Results for films that contain molybdenum: mean nearest-neighbour distance and surface energy

Calculated mean nearest-neighbour distance and surface energy are given for 19 films that contain molybdenum. The calculations used PET-OMAD-S and were run in UPET.

| crystal | crystal structure | film | mean nearest-neighbour distance (Å) | surface energy (J/m²) |
|---|---|---|---|---|
| MoSiO4(100) | Cmmm | 6.3 Å | 1.8019 | 1.309 |
| Ti3MoN2(010) | Imm2 | 4.1 Å | 1.9859 | 1.930 |
| ZrAlMoN3(110) | I4mm | 4.3 Å | 2.0264 | 1.185 |
| NbMo2CN2(11-20) | P3m1 | 4.4 Å | 2.0536 | 2.820 |
| TaMoC2(100) | Imm2 | 5.9 Å | 2.0779 | 3.188 |
| HfTiMo2C4(010) | C2/m | 4.7 Å | 2.0932 | 3.217 |
| Mo3B2(100) | P4/mbm | 6.0 Å | 2.0979 | 3.385 |
| HfMoN2(11-20) | P-6m2 | 5.4 Å | 2.1040 | 1.256 |
| CoMo2S4(100) | C2/m | 11.3 Å | 2.2494 | 2.698 |
| MoP(11-20) | WC type | 11.3 Å | 2.4087 | 2.538 |
| TiCoMo(010) | Ima2 | 11.7 Å | 2.4346 | 2.682 |
| Mo2Si3Ge(010) | Amm2 | 4.6 Å | 2.5113 | 1.994 |
| MoAs2(100) | C2/m | 15.8 Å | 2.5338 | 1.278 |
| WMoSi4(100) | C2/m | 15.6 Å | 2.5612 | 2.428 |
| MoSiGe(110) | I4mm | 11.6 Å | 2.5679 | 1.857 |
| Ti2AlMo(110) | Heusler | 4.4 Å | 2.5756 | 2.092 |
| IrMo(001) | Pmma | 4.8 Å | 2.6341 | 2.615 |
| TiMo2(010) | Fmmm | 6.9 Å | 2.6562 | 2.586 |
| NbMo(110) | CsCl type | 6.8 Å | 2.7085 | 2.732 |

In these data the mean nearest-neighbour distance is not a useful indicator of the surface energy. Averaged over the 3 crystals that contain carbon, the surface energy is 3.075 J/m², against 2.160 J/m² for the remaining crystals. In this table the surface energy is highest for Mo3B2(100) and lowest for ZrAlMoN3(110), with values of 3.385 J/m² and 1.185 J/m².